Crystals of space group P6_222 compared by density and formation energy

For 12 crystals of space group P6_222, the density and formation energy listed here come from calculations with r2SCAN, carried out in VASP.

| crystal | density (g/cm³) | formation energy (eV/atom) |
|---|---|---|
| CrSi2 | 5.167 | -0.2353 |
| GeO2 | 3.457 | -1.7111 |
| CO2 | 3.019 | -0.6683 |
| ZnF2 | 2.532 | -2.3913 |
| WPb2 | 15.091 | 1.1024 |
| Mg2Ni | 3.566 | -0.1376 |
| SnO2 | 3.677 | -1.3875 |
| BeF2 | 2.143 | -3.5060 |
| WC2 | 12.914 | 1.2862 |
| NbSi2 | 5.677 | -0.5339 |
| HfO2 | 4.785 | -3.5145 |
| WSn2 | 12.048 | 0.5724 |

Broadly speaking, a higher density goes hand in hand with a higher formation energy in this table. The comparison between HfO2 and CO2 breaks the pattern. The density is 4.785 g/cm³ for HfO2 and 3.019 g/cm³ for CO2, but the formation energy of HfO2, -3.5145 eV/atom, is lower than the -0.6683 eV/atom found for CO2. Among the 3 entries that contain tungsten, the mean density is 13.351 g/cm³, while for the others it is 3.780 g/cm³.